## Calculated surface energy and mean nearest-neighbour distance of films that contain silver

Calculations with MACE-MPA-0 in MACE 0.3.16 provided the surface energy and mean nearest-neighbour distance of 15 films that contain silver, which are summarized in the table below.

```
crystal,crystal structure,film,surface energy (J/m²),mean nearest-neighbour distance (Å)
ScAg(110),CsCl type,9.7 Å,1.05,2.8907
ZnAg3(0001),P6_3/mmc,11.6 Å,0.72,2.8752
Ti2Ag(001),I4/mmm,12.1 Å,2.51,2.8713
Al6Ag(100),C2/m,13.0 Å,0.95,2.8002
AgCl(001),rock salt,14.0 Å,0.15,2.7914
Al3Ag(001),C2/m,14.9 Å,0.75,2.7895
LiInAgPd(110),F-43m,4.5 Å,0.78,2.7789
GaAg2(10-10),P-62m,20.3 Å,0.75,2.7532
Cu3Ag(111),Cu3Au type,6.4 Å,0.98,2.6093
La2CuAgSi2(11-20),P-6m2,4.2 Å,1.02,2.5919
AlAgAu(11-20),R3m,4.4 Å,0.85,2.5624
NiCu2Ag(10-10),P-3m1,6.9 Å,0.98,2.5124
CaNiAgP2(100),I-4m2,6.1 Å,0.85,2.4696
Co2CuAg(110),P4mm,7.6 Å,1.45,2.4464
TaNbAg2O6(11-20),R-3,8.2 Å,0.78,2.0104
```

No clear connection between the mean nearest-neighbour distance and the surface energy can be seen in these data.